## Calculated elastic constant C44, elastic constant C33 and Poisson's ratio of crystals of three elements

For 9 crystals of three elements we computed the elastic constant C44, elastic constant C33 and Poisson's ratio at the r2SCAN level in VASP. The results are given in the following table.

| crystal | structure | C44 (GPa) | C33 (GPa) | Poisson's ratio |
|---|---|---|---|---|
| Al3GaH12 | R-3m | 30.6 | 93 | 0.150 |
| CaMg2N2 | P-3m1 | 97.8 | 193 | 0.201 |
| GeSnSe2 | P4/mmm | 24.1 | 150 | 0.230 |
| HfGeO4 | P-42_1m | 126.8 | 508 | 0.275 |
| MgSb2O6 | P-42_1m | 85.1 | 317 | 0.278 |
| CdSiAs2 | I-42d | 47.7 | 89 | 0.283 |
| CaCd2Sb2 | P-3m1 | 16.0 | 72 | 0.289 |
| GeSnPb2 | P-4m2 | 23.6 | 54 | 0.297 |
| InAgSe2 | I-42d | 19.0 | 60 | 0.378 |

The elastic constant C33 is highest for HfGeO4 (508 GPa) and lowest for GeSnPb2 (54 GPa). There is a tendency for a higher elastic constant C44 to come with a higher elastic constant C33, with some exceptions. The trend does not hold for CdSiAs2 and GeSnSe2. The elastic constant C44 is 47.7 GPa for CdSiAs2 and 24.1 GPa for GeSnSe2, while the elastic constant C33 is 89 GPa for CdSiAs2, which is lower than the 150 GPa of GeSnSe2.